For 13 films with (11-20) faces that contain sulfur, surface energy, mean nearest-neighbour distance, ionisation energy and band gap as calculated with PBEsol using VASP 6.6.1.

| crystal | crystal structure | film | surface energy (J/m²) | mean nearest-neighbour distance (Å) | ionisation energy (eV) | band gap (eV) |
|---|---|---|---|---|---|---|
| CdPbSeS(11-20) | R3m | 4.1 Å | 0.25 | 2.57 | 5.133 | 1.8 |
| Pb5Te2Se2S(11-20) | R3m | 4.4 Å | 0.26 | 2.82 | 4.785 | 1.4 |
| Pb2SeS(11-20) | R-3m | 4.2 Å | 0.27 | 2.73 | 4.827 | 1.6 |
| Zn5TeSe2S2(11-20) | R3m | 4.0 Å | 0.29 | 2.32 | 5.766 | 2.7 |
| Zn2SeS(11-20) | P3m1 | 3.9 Å | 0.34 | 2.27 | 6.139 | 3.0 |
| SnPb4Se3S2(11-20) | R-3m | 8.5 Å | 0.35 | 2.75 | 4.428 | 0.8 |
| ZnCdSeS(11-20) | P3m1 | 8.1 Å | 0.36 | 2.36 | 5.987 | 2.0 |
| Cd2SeS(11-20) | R3m | 6.3 Å | 0.40 | 2.51 | 5.746 | 1.6 |
| BaAg2S2(11-20) | P-3m1 | 4.3 Å | 0.44 | 2.55 | 3.909 | 1.3 |
| ScCuS2(11-20) | P3m1 | 3.7 Å | 0.58 | 2.27 | 5.346 | 1.6 |
| NaGdSeS(11-20) | R3m | 6.1 Å | 0.89 | 2.73 | 4.357 | 0.8 |
| Sc2CS(11-20) | P3m1 | 5.6 Å | 0.95 | 2.15 | 3.549 | 1.1 |
| Hf2SN2(11-20) | P6_3/mmc | 7.1 Å | 1.68 | 2.16 | 6.154 | 1.8 |

Hf2SN2(11-20) tops the table in ionisation energy with 6.154 eV, and Sc2CS(11-20) comes last with 3.549 eV. Band gap and ionisation energy tend to rise together in this table.

Zn5TeSe2S2(11-20) and Hf2SN2(11-20) go against this. Zn5TeSe2S2(11-20) has the larger band gap (2.7 eV against 1.8 eV) but a lower ionisation energy (5.766 eV against 6.154 eV). A further exception: although the band gap of CdPbSeS(11-20) (1.8 eV) is larger than that of Cd2SeS(11-20) (1.6 eV), the ionisation energy of CdPbSeS(11-20) (5.133 eV) is lower than that of Cd2SeS(11-20) (5.746 eV). The 3 crystals that contain zinc have a mean ionisation energy of 5.964 eV, the others 4.823 eV.